All values in the table are calculated. They cover the density and mean nearest-neighbour distance of 17 crystals of space group R3 and come from PET-OMat-S runs in UPET.

```
crystal     density (g/cm³)  mean nearest-neighbour distance (Å)
Li7SbO6                3.32                               1.9378
YSc3O6                 4.22                               2.0937
Li2TaSbS6              4.25                               2.4310
LaY3O6                 5.41                               2.2587
Na2BiSbO6              5.46                               2.1089
TiCo2SnO6              5.65                               1.9913
LiNbWO6                5.73                               1.9129
YAlGaInO6              5.94                               1.9868
FeCu3Si4               5.99                               2.4161
MnZnSn2O6              6.14                               2.0735
GaIn3O6                6.83                               2.0780
NaLiHfWO6              6.84                               2.0223
HfZnCdGeO6             7.66                               1.9851
ScAlBi2O6              7.66                               2.0362
Nb3V3CoRh              8.19                               2.5061
CrIr3Si4              11.29                               2.3533
MnIr3Si4              11.41                               2.3300
```

Knowing the mean nearest-neighbour distance of a crystal here says little about its density. The mean nearest-neighbour distance ranges from 1.9129 Å for LiNbWO6 to 2.5061 Å for Nb3V3CoRh.